Each row is one of 14 point defects in crystals that contain indium. The columns hold the maximum shift of a host atom and outward shift of the neighbours. We calculated them in the chgnet package with CHGNet 0.3.0.

| crystal | crystal structure | defect | max. shift of a host atom (Å) | mean outward shift of neighbours (Å) |
|---|---|---|---|---|
| Al5In3N8 | Pm | N vacancy (site 3 of 8), cell of 31 atoms | 0.6 | 0.31 |
| GaIn2N3 | P3m1 | In vacancy (site 3 of 4), cell of 35 atoms | 0.5 | 0.12 |
| Ga2InSbP2 | I-4m2 | Ga vacancy, cell of 29 atoms | 0.4 | -0.27 |
| AlInP2 | R3m | P vacancy (next to 3 Al and 1 In), cell of 27 atoms | 0.4 | 0.08 |
| Rb3InS3 | C2/m | Rb vacancy (next to 6 S), cell of 27 atoms | 0.3 | 0.15 |
| GaIn4As5 | R3m | As vacancy (site 2 of 5), cell of 29 atoms | 0.3 | -0.14 |
| VInO4 | P2/c | V-on-In antisite, cell of 24 atoms | 0.3 | -0.17 |
| AlGaIn2O6 | R3 | In vacancy (site 2 of 2), cell of 39 atoms | 0.2 | 0.12 |
| In2SbAs | P-4m2 | Sb vacancy, +2% biaxial strain in the (001) plane, cell of 31 atoms | 0.2 | -0.21 |
| In4Sb2AsP | Pmm2 | Sb vacancy (site 1 of 2), cell of 31 atoms | 0.2 | -0.19 |
| Sc3InN4 | Pmm2 | In vacancy, cell of 31 atoms | 0.2 | 0.12 |
| AlIn3N4 | P3m1 | In vacancy (site 3 of 3), cell of 31 atoms | 0.2 | 0.06 |
| YSc2InN4 | P2/m | In vacancy, cell of 31 atoms | 0.2 | 0.14 |
| InCuO2 | P6_3/mmc | Cu vacancy, cell of 31 atoms | 0.1 | 0.08 |

The maximum shift of a host atom and the outward shift of the neighbours do not follow each other in any clear way in this set. The N vacancy in Al5In3N8 has the largest outward shift of the neighbours in the table, at 0.31 Å. The Ga vacancy in Ga2InSbP2 has the smallest outward shift of the neighbours, at -0.27 Å.